The elastic constant C33, minimum optical phonon frequency and bulk modulus shown for these 10 crystals that contain oxygen come from PET-OMAD-S calculations run in UPET.

| crystal | structure | C33 (GPa) | min. optical phonon at Γ (cm⁻¹) | bulk modulus (GPa) |
|---|---|---|---|---|
| AlGaO3 | R3c | 384.8 | 191.94 | 223.96 |
| BeO | P4_2/mnm | 429.9 | 163.17 | 198.64 |
| ZrO2 | P4_2/nmc | 296.7 | 120.39 | 182.71 |
| CrWO6 | P4/mbm | 574.7 | -461.65 | 168.22 |
| MgSnO3 | R-3 | 215.4 | 148.44 | 148.31 |
| Mg2Pd3O8 | P6_3mc | 133.8 | 76.07 | 131.03 |
| LiGaO2 | R-3m | 218.4 | 205.14 | 130.74 |
| LaScO3 | P-6m2 | 347.4 | 127.85 | 124.70 |
| LuBi2ClO4 | P4/mmm | 103.2 | 74.96 | 71.72 |
| SnSiO4 | I-4 | 35.7 | 131.85 | 19.57 |

CrWO6 has the highest elastic constant C33 in the table (574.7 GPa). The lowest belongs to SnSiO4 (35.7 GPa). In most cases, a crystal with a higher elastic constant C33 also has a higher bulk modulus. One exception is LaScO3. It has a higher elastic constant C33 than MgSnO3, 347.4 GPa against 215.4 GPa, but a lower bulk modulus, 124.70 GPa against 148.31 GPa.

Negative entries in the phonon table stand for imaginary frequencies. An imaginary frequency indicates that the structure, as given, is not stable.